We calculate the densities of states near the Fermi level of 10 crystals that contain titanium with BLYP, running Quantum ESPRESSO 7.5, and collect the results in this table. The crystal structures come from an earlier relaxation with PBEsol. Unlike the other columns, the mean atomic mass follows from the formula rather than from the calculations.

```json
[
  {"crystal": "TiNi2 (cubic Laves)", "DOS within 0.2 eV of the Fermi level (states/eV per atom)": 1.432, "mean atomic mass (u)": 55.1},
  {"crystal": "TiRu2MoN4 (P3m1)", "DOS within 0.2 eV of the Fermi level (states/eV per atom)": 0.739, "mean atomic mass (u)": 50.2},
  {"crystal": "Zr2TiMoN4 (P3m1)", "DOS within 0.2 eV of the Fermi level (states/eV per atom)": 0.684, "mean atomic mass (u)": 47.8},
  {"crystal": "TiMo2 (cubic Laves)", "DOS within 0.2 eV of the Fermi level (states/eV per atom)": 0.608, "mean atomic mass (u)": 79.9},
  {"crystal": "Ti2NbRu3 (P4/mmm)", "DOS within 0.2 eV of the Fermi level (states/eV per atom)": 0.593, "mean atomic mass (u)": 82.0},
  {"crystal": "TiS (NiAs type)", "DOS within 0.2 eV of the Fermi level (states/eV per atom)": 0.581, "mean atomic mass (u)": 40.0},
  {"crystal": "TiV2MoN4 (P3m1)", "DOS within 0.2 eV of the Fermi level (states/eV per atom)": 0.543, "mean atomic mass (u)": 37.7},
  {"crystal": "TiAl2W3C2 (P3m1)", "DOS within 0.2 eV of the Fermi level (states/eV per atom)": 0.412, "mean atomic mass (u)": 84.7},
  {"crystal": "Ti2NO (R-3m)", "DOS within 0.2 eV of the Fermi level (states/eV per atom)": 0.411, "mean atomic mass (u)": 31.4},
  {"crystal": "TiAl2Mo3C2 (P3m1)", "DOS within 0.2 eV of the Fermi level (states/eV per atom)": 0.380, "mean atomic mass (u)": 51.7}
]
```

In these data, the mean atomic mass does not follow the density of states near the Fermi level in any clear way.